For this exercise we computed the maximum shift of a host atom, defect formation energy and outward shift of the neighbours of 13 point defects in crystals that contain phosphorus with PBEsol, using GPAW 26.7.0, and collected the results in the following table.

```
crystal	crystal structure	defect	max. shift of a host atom (Å)	defect formation energy (eV)	mean outward shift of neighbours (Å)
B12AsP	R3m	B vacancy (site 3 of 4), cell of 55 atoms	0.261	5.1	0.026
Al3InP4	P-43m	In vacancy, cell of 31 atoms	0.184	4.4	-0.184
BaLi4P2	I4_1/amd	Li-on-P antisite, cell of 28 atoms	0.801	3.9	0.177
ZnGeP2	P-4m2	Ge vacancy, cell of 31 atoms	0.279	3.9	-0.257
B2AsP	P-4m2	As-on-B antisite, cell of 32 atoms	0.368	3.9	0.328
AlInAsP	Pmm2	In vacancy, cell of 31 atoms	0.554	3.7	-0.314
Al2AsP	P3m1	As vacancy (site 3 of 3), cell of 47 atoms	0.369	3.7	-0.244
InCuSn2P4	I-4	Sn vacancy (site 1 of 2), cell of 31 atoms	0.294	3.6	-0.287
Nb4BP2C	P-3m1	C-on-P antisite, cell of 32 atoms	0.119	2.5	-0.117
MgCuP	Pnma	P-on-Cu antisite, cell of 24 atoms	0.522	2.4	0.131
AlInP2	P-4m2	P-on-In antisite, cell of 32 atoms	0.112	2.2	-0.104
B12BiSb2As3P6	Pm	B vacancy (site 4 of 9), cell of 23 atoms	0.383	1.2	-0.026
SrCuP	P6_3/mmc	Cu vacancy, cell of 23 atoms	0.086	0.7	0.053
```

The maximum shift of a host atom ranges from 0.086 Å for the Cu vacancy in SrCuP up to 0.801 Å for the Li-on-P antisite in BaLi4P2. The defect formation energy and the maximum shift of a host atom do not appear to be related in any clear way for these crystals.

Each defect is neutral, and its energy is given relative to atoms exchanged with the pure elements.